All values below come from MACE-MPA-0+D3(BJ) calculations in MACE and give the volume per atom, transverse speed of sound and Young's modulus of 11 crystals that contain hafnium.

| crystal | structure | volume per atom (Å³) | transverse speed of sound (km/s) | Young's modulus (GPa) |
|---|---|---|---|---|
| Hf4Si3GeO16 | P-43m | 23.768 | 2.402 | 53.55 |
| BaHfSb2O8 | P-3m1 | 17.938 | 1.817 | 48.19 |
| KLaHf2O6 | P4/mmm | 13.800 | 3.484 | 235.80 |
| Sc2HfSiO7 | Cm | 13.085 | 3.018 | 115.15 |
| Hf2Zn2GeO8 | C2/m | 12.261 | 1.809 | 63.44 |
| Zr5HfN6O3 | Cm | 12.150 | 3.271 | 199.77 |
| HfGe5N4O6 | Cm | 11.459 | 3.317 | 180.33 |
| HfGeO4 | P2_1/c | 10.940 | 3.560 | 258.25 |
| Zr5HfSi2O16 | I-4m2 | 10.798 | 3.748 | 228.80 |
| HfSiGeSnO8 | Pm | 10.527 | 4.065 | 291.01 |
| Hf3SiO8 | P-43m | 10.428 | 3.209 | 251.35 |

- A higher transverse speed of sound mostly goes with a higher Young's modulus.
- Not every pair follows the rule. The transverse speed of sound of HfGe5N4O6 is higher than that of Hf3SiO8, 3.317 km/s against 3.209 km/s, yet its Young's modulus, 180.33 GPa, is lower than that of Hf3SiO8, 251.35 GPa.
- The Young's modulus is highest for HfSiGeSnO8, at 291.01 GPa, and lowest for BaHfSb2O8, at 48.19 GPa.

These calculations do not show whether all of these crystals can be made. Some exist only on paper.